# Single layers: computed net spin moment per atom and mean nearest-neighbour distance

Calculations with PW91 in SIESTA were carried out for 14 single layers, and the resulting net spin moment per atom and mean nearest-neighbour distance are collected in the table.

| crystal | net moment per atom (μB) | mean nearest-neighbour distance (Å) |
|---|---|---|
| MnCdCl4 | 0.833 | 2.5861 |
| HfVS4 | 0.169 | 2.4265 |
| VSnSe2S2 | 0.159 | 2.5029 |
| CrBr3 | 0.750 | 2.5297 |
| VPtSe2S2 | 0.174 | 2.4601 |
| TiCl3 | 0.250 | 2.4300 |
| ZrTiMoS6 | 0.191 | 2.4661 |
| CrBr2Cl | 0.750 | 2.4483 |
| ZrVSe2S2 | 0.184 | 2.5018 |
| HfVSe2S2 | 0.185 | 2.4978 |
| NiBi2Te2S2 | 0.285 | 2.7964 |
| Cr2Br5Cl | 0.750 | 2.4700 |
| CrBi2Te2S2 | 0.571 | 2.8299 |
| CrCl3 | 0.750 | 2.3634 |

No clear relation between mean nearest-neighbour distance and net spin moment per atom is seen in this table. Of the crystals listed, 5 contain chromium. Their mean net spin moment per atom is 0.714 μB, against 0.270 μB for the remainder.